Films that contain thorium: calculated work function and density of states near the Fermi level

Calculated values only: work function and density of states near the Fermi level of 13 films that contain thorium, obtained with the unnamed code at the r2SCAN+SOC level. Relaxation of the structures was done separately, with PBEsol, before the runs listed here.

```
crystal	film	work function (eV)	DOS within 0.2 eV of the Fermi level (states/eV per atom)
ThCuAgGe2(100)	8 Å, Ag at the surface	4.377	0.50
ThAg2SnP2O2(100)	8 Å, Sn at the surface	4.954	0.55
Th2Cd3Hg3(0001)	10 Å, Hg at the surface	3.557	0.59
ThCd3(0001)	10 Å, Cd at the surface	3.549	0.61
Th2AlCu3(10-11)	10 Å, Al at the surface	3.432	0.63
Th2ZnCu3(10-11)	10 Å, Zn at the surface	3.343	0.66
Th2Cu3Au(10-11)	10 Å, Au at the surface	3.657	0.73
ThCu2(10-11)	10 Å, Cu at the surface	3.203	0.76
ThHg2(11-20)	7 Å, Hg at the surface	4.158	0.87
Th3In4Hg2(11-20)	7 Å, In at the surface	4.021	0.94
Th3Cd4Hg2(11-20)	7 Å, Cd at the surface	3.982	0.95
Th3Zn4Hg2(11-20)	7 Å, Zn at the surface	3.705	0.96
Th8Sc2Al5(101)	11 Å, Sc at the surface	3.429	1.08
```

For these entries, work function and density of states near the Fermi level appear unrelated. The density of states near the Fermi level ranges from 0.50 states/eV per atom for ThCuAgGe2(100) to 1.08 states/eV per atom for Th8Sc2Al5(101).